## Crystals that contain zinc and their calculated mean nearest-neighbour distance, formation energy and density of states near the Fermi level

For 14 crystals that contain zinc, the table gives the mean nearest-neighbour distance, formation energy and density of states near the Fermi level as obtained from PBEsol calculations carried out with VASP.

| crystal | structure | mean nearest-neighbour distance (Å) | formation energy (eV/atom) | DOS within 0.2 eV of the Fermi level (states/eV per atom) |
|---|---|---|---|---|
| ZnAg2SnO4 | P-3m1 | 2.066 | -0.80 | 0.5 |
| ZnAu5 | R32 | 2.849 | -0.08 | 0.3 |
| ZnCu2O3 | P-3m1 | 2.104 | -0.76 | 0.7 |
| ZnHg3 | I4/mmm | 3.089 | 0.09 | 0.3 |
| ZrZn2Ge | P4/mmm | 2.779 | -0.44 | 0.3 |
| ZnCoTe2 | R3m | 2.503 | -0.02 | 0.7 |
| ZnCr4SiC2 | P-6m2 | 2.093 | -0.17 | 0.7 |
| Sr5Zn4Al | P4/mmm | 3.312 | -0.13 | 0.7 |
| ZnCuSi2O6 | R3 | 1.818 | -2.05 | 0.3 |
| ZnAg3 | P6_3/mmc | 2.802 | -0.03 | 0.2 |
| ZnInAuO4 | R3m | 2.076 | -0.88 | 0.2 |
| YZnSi | P-62m | 2.697 | -0.58 | 0.6 |
| Zn3Co3As2 | Pmm2 | 2.328 | 0.05 | 0.6 |
| Th2Zn | I4/mcm | 3.010 | -0.15 | 1.1 |

Of the crystals listed, Sr5Zn4Al has the largest mean nearest-neighbour distance, 3.312 Å, and ZnCuSi2O6 the smallest, 1.818 Å. If the crystals are compared in pairs, the one with the higher formation energy mostly has the larger mean nearest-neighbour distance too. The trend does not hold for Zn3Co3As2 and Th2Zn. With 0.05 eV/atom, Zn3Co3As2 has the higher formation energy (against -0.15 eV/atom for Th2Zn), but its mean nearest-neighbour distance is smaller: 2.328 Å against 3.010 Å. One more exception involves ZnCoTe2 and Sr5Zn4Al. If we compare the two, the formation energy of ZnCoTe2 is higher, -0.02 eV/atom against -0.13 eV/atom. Its mean nearest-neighbour distance, however, is smaller: 2.503 Å for ZnCoTe2 and 3.312 Å for Sr5Zn4Al.